Below are 12 crystals that contain tungsten. Their band gaps were calculated with PBE. The program was PySCF 2.15.1. Before these calculations, all structures were relaxed with PBE+D3(BJ). Unlike the other values, the mean atomic mass is fixed by the formula.

| crystal | structure | mean atomic mass (u) | band gap (eV) |
|---|---|---|---|
| TaNbW2Se8 | P3m1 | 106.11 | 0.00 |
| WSeS | P-3m1 | 98.29 | 0.73 |
| ReWTe2Se2 | P-6m2 | 130.53 | 0.00 |
| WTeSe | P-3m1 | 130.14 | 0.53 |
| NbWTe2S2 | P3m1 | 99.34 | 0.00 |
| WMoSe2S2 | P-6m2 | 83.64 | 0.56 |
| WTe2 | Pmn2_1 | 146.35 | 0.00 |
| Re2W2TeSe3S4 | Pm | 102.74 | 0.00 |
| WMoS4 | Pmma | 68.01 | 0.77 |
| WMo3Se4S4 | Pm | 76.32 | 0.76 |
| WMoTe2Se2 | P-6m2 | 115.49 | 0.52 |
| WMoSe4 | Pmma | 99.28 | 0.78 |

The mean band gap is 0.68 eV for the 5 crystals that contain molybdenum. It is 0.18 eV for the others. Crystals with a larger band gap mostly have a lower mean atomic mass. Not every pair follows the trend. For WTeSe, the band gap is 0.53 eV and the mean atomic mass is 130.14 u. For NbWTe2S2, they are 0.00 eV and 99.34 u. So WTeSe has the larger band gap but the higher mean atomic mass. Compare WMoTe2Se2 with Re2W2TeSe3S4. The band gap is 0.52 eV for WMoTe2Se2 and 0.00 eV for Re2W2TeSe3S4. WMoTe2Se2 thus has the larger band gap. Its mean atomic mass is nevertheless higher, with 115.49 u versus 102.74 u. This is another exception.